# Point defects in crystals that contain tin compared by distance to the site's neighbours and change in volume per atom

For 15 point defects in crystals that contain tin we tabulate the distance to the site's neighbours and change in volume per atom. These are computed results, obtained with r2SCAN+rVV10 using the unnamed code.

| crystal | crystal structure | defect | mean distance to neighbours (Å) | change in volume (%) |
|---|---|---|---|---|
| Si3Ge6SnPb2 | P31m | Ga-doped, cell of 36 atoms | 2.42 | -2.403 |
| CdAg2SnSeS3 | Cm | Co-doped, cell of 32 atoms | 2.32 | -1.683 |
| SiSn6O8 | F-43m | Tl-doped, cell of 30 atoms | 2.36 | -1.291 |
| SnSe2 | CdI2 type | Ag-doped, cell of 27 atoms | 2.80 | -2.939 |
| MgGeSn4O6 | Pmm2 | F-doped, cell of 24 atoms | 1.89 | 3.332 |
| Sn2Sb2Te4S | P-3m1 | Ge-doped, cell of 36 atoms | 3.04 | -1.771 |
| Cs2SnCl6 | Fm-3m | Cr-doped, cell of 36 atoms | 2.30 | -1.548 |
| Sn | I4/mmm | 3.12% Pb | 3.37 | 1.044 |
| SrSnB2O6 | R-3 | Bi-doped, cell of 40 atoms | 2.21 | 2.579 |
| ZnAg2SnS4 | I-42m | Pb-doped, cell of 32 atoms | 2.53 | 0.771 |
| SnO | P4/nmm | Ag-doped, cell of 32 atoms | 2.46 | -2.852 |
| SnSb4Se7 | P-3m1 | Br-doped, cell of 48 atoms | 3.11 | 1.207 |
| Si5Ge7Sn2 | R3m | Al-doped, cell of 42 atoms | 2.46 | 0.288 |
| CuAgHgSnS4 | I-4 | Zn-doped, cell of 64 atoms | 2.33 | 0.707 |
| Si2Ge3Sn | Cm | Sb-doped, cell of 36 atoms | 2.61 | 1.229 |

Of the crystals listed, Sn with 3.12% Pb has the largest distance to the site's neighbours (3.37 Å) and F-doped MgGeSn4O6 the smallest (1.89 Å). Knowing the change in volume per atom of a crystal here tells us little about its distance to the site's neighbours. The 4 crystals that contain oxygen have a mean distance to the site's neighbours of 2.23 Å, the others a mean of 2.66 Å.